Below are 13 crystals of space group P3m1 that contain nitrogen with their lattice parameter a and density of states near the Fermi level, each calculated with PBEsol using ABINIT.

| crystal | a (Å) | DOS within 0.2 eV of the Fermi level (states/eV per atom) |
|---|---|---|
| BAsPN | 3.03 | 0.41 |
| HfTiVN3 | 3.04 | 0.49 |
| HfTiWN3 | 3.06 | 0.43 |
| HfTi2CN2 | 3.08 | 0.35 |
| HfTiRuN3 | 3.18 | 0.40 |
| AlIn2AsN2 | 3.22 | 0.21 |
| Ta2CN | 3.23 | 0.58 |
| Al3PN2 | 3.29 | 0.12 |
| AlGa2PN2 | 3.38 | 0.07 |
| Ga3AsN2 | 3.42 | 0.14 |
| GaInAsN | 3.75 | 0.11 |
| In3AsPN | 3.98 | 0.12 |
| GaIn2Sb2N | 4.12 | 0.20 |

Density of states near the Fermi level and lattice parameter a mostly move in opposite directions here. GaIn2Sb2N runs against this: its density of states near the Fermi level is higher than that of AlGa2PN2 (0.20 states/eV per atom against 0.07 states/eV per atom), but its lattice parameter a is larger (4.12 Å against 3.38 Å). Ta2CN and BAsPN also deviate. The density of states near the Fermi level of Ta2CN is higher (0.58 states/eV per atom against 0.41 states/eV per atom), but its lattice parameter a, 3.23 Å, is larger than the 3.03 Å of BAsPN. The lattice parameter a is largest for GaIn2Sb2N (4.12 Å) and smallest for BAsPN (3.03 Å).